For this exercise I calculated the density and mean nearest-neighbour distance of 10 crystals that contain iridium with PBEsol, running VASP, and collected the results in the table below. The formula alone fixes the mean atomic mass, so this column does not depend on the calculations.

| crystal | structure | density (g/cm³) | mean nearest-neighbour distance (Å) | mean atomic mass (u) |
|---|---|---|---|---|
| Na8PtIrO8 | P4/m | 4.9 | 2.0897 | 39 |
| Ir8Si7Ge | Cm | 13.2 | 2.4109 | 113 |
| Al5CoNi2CuIr | Pm | 7.7 | 2.4849 | 57 |
| ZrIr2MoSi2 | Pmn2_1 | 11.7 | 2.4872 | 105 |
| Cu6PtIr3 | P-6m2 | 14.9 | 2.5625 | 115 |
| LaIr3SiGe | P-6m2 | 13.3 | 2.5944 | 136 |
| LiGa2Ir | Heusler | 10.3 | 2.6051 | 85 |
| IrRu4 | Cm | 14.7 | 2.6257 | 119 |
| IrRu3 | P3m1 | 15.2 | 2.6312 | 124 |
| TiIr | CsCl type | 13.6 | 2.6706 | 120 |

As a rule, where the mean nearest-neighbour distance is larger, the mean atomic mass is higher too. Not every pair fits. The mean atomic mass of LiGa2Ir is lower than that of Ir8Si7Ge (85 u against 113 u), although the mean nearest-neighbour distance of LiGa2Ir is larger (2.6051 Å against 2.4109 Å). Of all entries, TiIr has the largest mean nearest-neighbour distance, at 2.6706 Å, and Na8PtIrO8 the smallest, at 2.0897 Å.